The table below lists the calculated lattice parameter b, Young's modulus and lattice parameter a of 7 crystals of space group P1 that contain sulfur, obtained with PET-OMat-S in UPET 0.3.1.

| crystal | b (Å) | Young's modulus (GPa) | a (Å) |
|---|---|---|---|
| ZnCu2SnTeSe2S | 5.80 | 61.88 | 5.79 |
| ZnCu2SnTe3S | 6.00 | 57.03 | 6.01 |
| Al2Ga2Se3S3 | 6.72 | 51.53 | 6.70 |
| AlGaIn2Se4S2 | 6.64 | 50.83 | 6.60 |
| In4TeSeS4 | 6.92 | 42.28 | 6.81 |
| ZnAg2HgAs2S6 | 6.61 | 40.02 | 6.57 |
| Hf2Sn2Te3Se4S | 7.19 | 14.04 | 7.00 |

Reading down the column, ZnCu2SnTeSe2S has the highest Young's modulus, 61.88 GPa, and Hf2Sn2Te3Se4S the lowest, 14.04 GPa. If the rows are compared pairwise, the one with the larger lattice parameter b usually has the lower Young's modulus. Al2Ga2Se3S3 runs against this trend. Its lattice parameter b is larger than that of ZnAg2HgAs2S6 (6.72 Å against 6.61 Å), yet its Young's modulus is higher (51.53 GPa against 40.02 GPa). Among the crystals, 3 contain zinc. Their mean Young's modulus is 52.98 GPa, while that of the others is 39.67 GPa.